SevenNet 0.13.0 calculations at the SevenNet-0 level provide the Poisson's ratio, transverse speed of sound and volume per atom listed here for 10 crystals that contain platinum.

```
crystal             Poisson's ratio  transverse speed of sound (km/s)  volume per atom (Å³)
Fe2CoPt (Cmmm)               0.2253                               2.3                12.515
Fe2CoNi2Pt3 (Pmm2)           0.3558                               1.9                12.873
SrCaPt3O8 (R3m)              0.3568                               2.3                14.186
Ni6Pt2Si7Ge (Pm)             0.3870                               2.2                13.173
Ni2Pt2Si3Ge (Pm)             0.3969                               1.9                14.124
FeNi2Pt12 (I4/m)             0.4061                               1.5                14.848
Cr3Pt2W3 (R32)               0.4100                               1.8                14.576
TaPt4 (I4/m)                 0.4221                               1.4                16.000
Au2PdPt (P2/m)               0.4236                               1.2                16.805
TiAu3Pt5 (Imm2)              0.4295                               1.3                16.269
```

As a rule, a higher Poisson's ratio goes with a lower transverse speed of sound in this table, though not in every case. Compared with Fe2CoNi2Pt3, Ni6Pt2Si7Ge has the higher Poisson's ratio (0.3870 against 0.3558), yet its transverse speed of sound, at 2.2 km/s against 1.9 km/s, is higher.